Calculated maximum shift of a host atom and outward shift of the neighbours of point defects in crystals that contain tin

I used tblite with GFN1-xTB to calculate the maximum shift of a host atom and outward shift of the neighbours of 9 point defects in crystals that contain tin, and the table lists the results.

| crystal | crystal structure | defect | max. shift of a host atom (Å) | mean outward shift of neighbours (Å) |
|---|---|---|---|---|
| Si5Sn | P2_1/m | Sn vacancy, cell of 23 atoms | 0.76 | -0.641 |
| GeSn | P2_1/m | Ge vacancy (next to 4 Sn), cell of 23 atoms | 1.17 | -0.539 |
| Si5Sn3 | P3m1 | Si vacancy (site 4 of 5), cell of 31 atoms | 1.56 | -0.470 |
| Si4Sn | Cm | Si vacancy (site 7 of 8), cell of 29 atoms | 1.77 | -0.454 |
| SiGe4Sn3 | P3m1 | Sn vacancy (site 1 of 3), cell of 31 atoms | 0.42 | -0.349 |
| SiGe4Sn | Cm | Ge-on-Sn antisite (next to 2 Ge and 2 Si), cell of 36 atoms | 0.18 | -0.157 |
| Si5Ge6Sn | P3m1 | Sn-on-Ge antisite (site 6 of 6), cell of 36 atoms | 0.16 | 0.154 |
| Si3GeSnC3 | P3m1 | Si vacancy (next to 4 C), cell of 31 atoms | 0.26 | 0.188 |
| Si7Sn | P-43m | Sn-on-Si antisite (next to 4 Si), cell of 32 atoms | 0.20 | 0.204 |

The table shows a general trend of smaller outward shifts of the neighbours in crystals with larger maximum shifts of a host atom. The tendency does not hold for the Si vacancy in Si4Sn and the Sn vacancy in Si5Sn. The maximum shift of a host atom is 1.77 Å for the Si vacancy in Si4Sn and 0.76 Å for the Sn vacancy in Si5Sn, so it is larger for the Si vacancy in Si4Sn, whereas the outward shift of the neighbours of the Si vacancy in Si4Sn (-0.454 Å) is larger than that of the Sn vacancy in Si5Sn (-0.641 Å). Among these crystals, the outward shift of the neighbours reaches its maximum of 0.204 Å for the Sn-on-Si antisite in Si7Sn and its minimum of -0.641 Å for the Sn vacancy in Si5Sn.